**Computed volume per atom and density, crystals of three elements**

The table lists volume per atom and density for 11 crystals of three elements, calculated with PBE+D3(BJ) in VASP. Only the mean atomic mass is not computed here. It is derived from the formula.

| crystal | mean atomic mass (u) | volume per atom (Å³) | density (g/cm³) |
|---|---|---|---|
| SiCO4 (Cmmm) | 17.3 | 7.7 | 3.719 |
| TiBeN2 (P-6m2) | 21.2 | 11.0 | 3.192 |
| ScBP2 (P3m1) | 29.4 | 14.0 | 3.490 |
| Al2SbP (P-6m2) | 51.7 | 24.1 | 3.560 |
| Be2BiCl (P3m1) | 65.6 | 20.3 | 5.362 |
| HfMoS4 (P2/m) | 67.1 | 18.7 | 5.963 |
| TaSbC2 (P3m1) | 81.7 | 17.0 | 7.981 |
| Ta2CS2 (R-3m) | 87.6 | 15.4 | 9.444 |
| SnPb3O4 (I4mm) | 100.5 | 19.5 | 8.560 |
| Sb4Te3Se3 (C2/m) | 110.7 | 29.3 | 6.282 |
| GaIn3Te4 (Cm) | 115.6 | 33.8 | 5.671 |

Where the mean atomic mass is higher, the volume per atom is larger in most cases. Not every pair follows this. For Ta2CS2 the mean atomic mass is 87.6 u, for Al2SbP it is 51.7 u, yet the volume per atom of Ta2CS2, at 15.4 Å³, is smaller than the 24.1 Å³ of Al2SbP. A further exception: TaSbC2 has the higher mean atomic mass (81.7 u against 65.6 u), yet its volume per atom is smaller than that of Be2BiCl (17.0 Å³ against 20.3 Å³). The 3 crystals that contain carbon have a mean volume per atom of 13.4 Å³. The others average 21.3 Å³. Of all entries, GaIn3Te4 has the largest volume per atom at 33.8 Å³, while SiCO4 has the smallest at 7.7 Å³.